## Properties of crystals of space group Fm-3m that contain oxygen: band gap, lattice parameter a, density and transverse speed of sound

This table collects calculated band gap, lattice parameter a, density and transverse speed of sound for 12 crystals of space group Fm-3m that contain oxygen. All values come from PBE calculations carried out in VASP. Calculations with PBE usually underestimate band gaps relative to measured values. Calculations with PBE generally overestimate volumes by a small margin, so the densities are slightly underestimated.

```
crystal    band gap (eV)  a (Å)  density (g/cm³)  transverse speed of sound (km/s)
Sr2HfPbO6            2.3  8.410              7.3                             3.097
Ba2GdSbO6            3.5  8.579              6.8                             3.264
Ba2NbRuO6            0.0  8.144              6.9                             3.512
Ba2YNbO6             3.0  8.504              6.0                             3.632
BaSrNb2O6            0.0  8.192              6.1                             3.734
K2TaBiO6             0.3  8.251              6.7                             3.772
Ba2NbAlO6            3.0  8.050              6.2                             3.850
SrCaSn2O6            1.2  8.179              5.6                             3.908
KLaZr2O6             2.5  8.327              5.3                             4.036
Sr2ZrTiO6            2.4  8.111              5.1                             4.304
Na2TaNbO6            1.9  7.954              5.5                             4.428
NaLaTi2O6            1.8  7.800              5.0                             4.512
```

- The transverse speed of sound is highest for NaLaTi2O6 and lowest for Sr2HfPbO6, the two values being 4.512 km/s and 3.097 km/s.
- Crystals with a higher density tend to have a lower transverse speed of sound, although the relation is not strict.
- The tendency does not hold for K2TaBiO6 and Ba2YNbO6. With a density of 6.7 g/cm³, K2TaBiO6 exceeds Ba2YNbO6 (6.0 g/cm³), while its transverse speed of sound of 3.772 km/s is higher than the 3.632 km/s of Ba2YNbO6.
- A mean transverse speed of sound of 3.598 km/s is found for the 5 crystals that contain barium, and one of 4.008 km/s for the remainder.